## Computed mean nearest-neighbour distance and surface energy: films that contain oxygen

For 10 films that contain oxygen, mean nearest-neighbour distance and surface energy were calculated with SevenNet-0+D3(BJ) in SevenNet and are tabulated below.

```
crystal        crystal structure    film  mean nearest-neighbour distance (Å)  surface energy (J/m²)
ZrHfO4(010)               P2_1/m   5.4 Å                               2.0681                   1.77
HfSiO4(110)             I4_1/amd   4.7 Å                               1.7302                   1.55
SnSiO4(010)                 Cmmm  12.9 Å                               1.8600                   1.43
GaInO3(0001)                 R-3  14.1 Å                               1.9988                   1.33
La3YO6(11-20)               P3m1   5.8 Å                               2.2455                   1.31
LiBiO3(11-20)               R-3c   5.5 Å                               1.9898                   1.16
Bi2SeO2(101)              I4/mmm  11.2 Å                               2.3901                   0.71
SiGeO4(100)                 P2_1   4.4 Å                               1.6588                   0.56
AgReO4(001)               I4_1/a   8.7 Å                               1.8901                   0.38
Cs2O(11-20)                 R-3m  18.6 Å                               2.7444                   0.30
```

Sorting by the surface energy gives no clear trend in the mean nearest-neighbour distance.